Calculated maximum atomic spin moment and maximum gap near the Fermi level for point defects in crystals that contain cadmium

Using SIESTA 5.4.2 with PBEsol, I calculated the maximum atomic spin moment and maximum gap near the Fermi level of 11 point defects in crystals that contain cadmium, as listed below. All structures had been relaxed with PBE first, and the calculations here were done on those.

| crystal | crystal structure | defect | max. spin moment of an atom (μB) | max. gap near the Fermi level (eV) |
|---|---|---|---|---|
| MgCdS2 | P3m1 | Mg vacancy, cell of 35 atoms | 0.341 | 1.87 |
| MgCdSn2O6 | R3 | Cu-doped, cell of 40 atoms | 0.588 | 0.50 |
| Ga2CdO4 | spinel | Ga vacancy, cell of 27 atoms | 0.421 | 1.07 |
| CdPtF6 | R-3 | Ga-doped, cell of 32 atoms | 0.685 | 0.53 |
| Ga2CdTe4 | I-4 | Te-on-Ga antisite (site 2 of 2), cell of 35 atoms | 0.371 | 0.53 |
| Lu2CdS4 | spinel | Cd vacancy, cell of 27 atoms | 0.000 | 1.35 |
| CdBr2 | – | Cd vacancy, sheet, cell of 35 atoms | 0.233 | 3.36 |
| LiCdPO4 | C2 | Tl-doped, +1.6% biaxial strain in the (110) plane, cell of 35 atoms | 0.328 | 1.95 |
| MnCd2S3 | P3m1 | Se-doped, cell of 24 atoms | 4.623 | 0.48 |
| CdS | wurtzite | Mn-doped, cell of 36 atoms | 4.497 | 0.90 |
| GaInCdO4 | Imma | In vacancy, cell of 27 atoms | 0.427 | 0.79 |

Crystals with a larger maximum gap near the Fermi level mostly had a smaller maximum atomic spin moment. This did not hold for Mn-doped CdS compared with the Te-on-Ga antisite in Ga2CdTe4. With a larger maximum gap near the Fermi level of 0.90 eV against 0.53 eV, Mn-doped CdS still had a larger maximum atomic spin moment, 4.497 μB against 0.371 μB.